### Crystals of two elements: band gaps from calculation

Using GPAW, the band gaps of the 11 crystals of two elements collected in this table were computed with r2SCAN. Structural relaxation had been carried out separately with PBE+D3(BJ), prior to the calculations reported here. The column of mean atomic masses is derived from the formulas rather than computed.

```
crystal,mean atomic mass (u),band gap (eV)
LiC12 (P6/mmm),12,0.000
GaS (P6_3/mmc),51,1.830
GaSe (P-6m2),74,1.291
TaS2 (P6_3/mmc),82,0.000
MgI2 (P6_3mc),93,4.003
GaTe (P-6m2),99,0.483
TaSe2 (P6_3/mmc),113,0.000
ZrTe2 (CdI2 type),115,0.000
InTe (P6_3/mmc),121,0.508
HfI4 (P2/c),137,2.327
TaTe2 (P6_3/mmc),145,0.000
```

Splitting the table into the 3 crystals that contain tantalum and the rest gives mean values of band gap of 0.000 eV and 1.305 eV, respectively. For these entries, knowing the mean atomic mass does not allow the band gap to be judged in any clear way.